### Refractive index and effective hole mass for a set of crystals that contain tin

For 6 crystals that contain tin, the refractive index and effective hole mass were calculated with PBE, using Quantum ESPRESSO 7.5, and are collected in the table below.

| crystal | structure | long-wavelength refractive index | hole mass (mₑ) |
|---|---|---|---|
| TiPtSn | half-Heusler | 4.543 | 0.7 |
| ZrPtSn | half-Heusler | 4.174 | 0.5 |
| HfSnO4 | Cmmm | 2.118 | 1.8 |
| Si5SnC6 | P31m | 2.758 | 0.7 |
| Si3SnC4 | P-43m | 2.814 | 0.6 |
| Hf2SiSnO8 | I-4m2 | 2.060 | 3.6 |

With 3.6 mₑ, the effective hole mass of Hf2SiSnO8 is the largest in the table. The effective hole mass of ZrPtSn, 0.5 mₑ, is the smallest. There is a general trend in the table. When the effective hole mass is larger, the refractive index is in most cases lower. Not every pair follows the tendency. TiPtSn has the larger effective hole mass (0.7 mₑ, compared with 0.6 mₑ for Si3SnC4), yet its refractive index is higher (4.543, compared with 2.814).